# A comparison of shear modulus and elastic constant C33 across crystals that contain silver

This section turns to 19 crystals that contain silver, whose shear modulus and elastic constant C33 were computed with MACE-MPA-0 as implemented in MACE and are listed in the table that follows. Calculations like these leave open whether all of the crystals can be produced, and a number of them have so far existed only on paper.

```
crystal             shear modulus (GPa)  C33 (GPa)
Cs2AgSbI6 (P4/mmm)                 7.29         16
InAgSb2 (P-6m2)                    8.46         75
InAgAsCl (R3m)                    11.08         64
In4CuAg (I422)                    11.94         75
ScGaAg2S4 (I-42m)                 12.80         59
AgSnTeSe (R3m)                    16.42         65
LaAg3Si2 (P6/mmm)                 17.82        140
ZnAg2SnO4 (P-3m1)                 18.40        204
Li3Ga2Ag3 (P-6m2)                 20.07        100
CoAg3 (P-6m2)                     32.92        159
Al2NiAg (R3m)                     34.30        201
TiZnAg2O4 (P-3m1)                 37.57        269
InAg5PO6 (P312)                   37.88        220
Al2CoAg (P4/mmm)                  52.48        155
TiAlCoAg (P4mm)                   53.30        182
Co4Ag3Pd (R-3m)                   56.77        221
Ti7Al4Ag3 (P4mm)                  56.81        179
ScAgSi (P-62m)                    62.36        160
LiAgB2O4 (I-4)                    75.11        244
```

Of all the crystals listed, TiZnAg2O4 shows the highest elastic constant C33 (269 GPa), while the lowest elastic constant C33 belongs to Cs2AgSbI6 (16 GPa). Looking across the table, the elastic constant C33 is mostly higher where the shear modulus is higher, even if this does not hold for every pair of crystals. Al2CoAg runs against this tendency: its shear modulus of 52.48 GPa is higher than that of ZnAg2SnO4 (18.40 GPa), yet its elastic constant C33, 155 GPa, is lower than the 204 GPa found for ZnAg2SnO4. Likewise, ScAgSi has a higher shear modulus than TiZnAg2O4, with 62.36 GPa as opposed to 37.57 GPa, but its elastic constant C33 is lower: 160 GPa for ScAgSi and 269 GPa for TiZnAg2O4. For the 4 crystals that contain oxygen, the elastic constant C33 averages 234 GPa, whereas for the remaining crystals it averages 123 GPa.